This table contains Poisson's ratio, Debye temperature, volume per atom and elastic constant C12 of 16 crystals that contain nickel, computed at the PET-OMat-S level with UPET 0.3.1.

```
crystal       structure  Poisson's ratio  elastic Debye temperature (K)  volume per atom (Å³)  C12 (GPa)
BeNi          CsCl type            0.296                          594.6                  8.82     156.83
Ni3Si        Cu3Au type            0.281                          562.7                 10.72     163.15
FeCo4Ni3          P-4m2            0.283                          482.6                 10.92     135.59
Ni6Pt              R-3m            0.305                          425.8                 11.72     152.48
NiRu             P4/mmm            0.307                          456.5                 12.33     186.28
MnCoNi3Pt3        P-4m2            0.300                          344.1                 13.09     151.16
NiPt             P4/mmm            0.323                          325.9                 13.32     141.01
NiS           NiAs type            0.435                          251.4                 13.33     116.77
FeNiPtW            P4mm            0.306                          355.3                 13.66      91.18
NiAgRu2          P4/mmm            0.346                          353.3                 13.92     173.73
Ta3Co2NiSi3        P3m1            0.338                          343.7                 15.18     109.26
CoNiSn2          P4/mmm            0.463                          125.9                 15.96      90.91
CeNi2SiGe          I4mm            0.315                          345.9                 16.07      75.59
NiCuTeSe            R3m            0.348                          248.6                 17.85      63.29
NiPd5Te6          P-3m1            0.391                          188.5                 21.44      83.46
NaNi4Sb12          Im-3            0.325                          237.0                 23.54      46.60
```

Where the Poisson's ratio is higher, the Debye temperature is usually lower. Not all crystals follow this pattern. For NiRu, the Poisson's ratio is 0.307 and thus higher than the 0.300 of MnCoNi3Pt3, while the Debye temperature of NiRu (456.5 K) is higher than that of MnCoNi3Pt3 (344.1 K). At the top of the range in Debye temperature stands BeNi with 594.6 K. At the bottom stands CoNiSn2 with 125.9 K.